The band gaps shown here were calculated for 10 crystals that contain hafnium with the unnamed code at the HSE06+D3(BJ)-ATM level. The geometries come from a prior relaxation with PBEsol. The mean atomic mass needs no calculation, since it follows from each formula.

```
crystal             band gap (eV)  mean atomic mass (u)
SrHfAl2O6 (P4/mmm)          3.604                    42
Hf2SnO6 (C2)                5.296                    64
BaSrHf2O6 (Pmc2_1)          5.275                    68
ZrHfTi2O8 (Pmm2)            3.588                    41
SrHfO3 (P4/mbm)             5.346                    63
ZrHf2TiO8 (C222)            4.615                    52
HfSiN2O (Cc)                5.015                    50
BaSrHf2O6 (Cmmm)            5.244                    68
HfSiC2 (R3m)                1.980                    58
HfSi4C5 (R3m)               1.897                    35
```

SrHfO3 has the largest band gap in the table (5.346 eV), and HfSi4C5 has the smallest band gap (1.897 eV). Mean atomic mass and band gap mostly change together, with higher mean atomic masses going along with larger band gaps. The trend does not always hold. BaSrHf2O6 (Cmmm) has a higher mean atomic mass than SrHfO3 (68 u against 63 u), yet its band gap is smaller: 5.244 eV compared with 5.346 eV. Averaged over the 3 crystals that contain silicon, the band gap is 2.964 eV. For the remaining crystals it is 4.710 eV.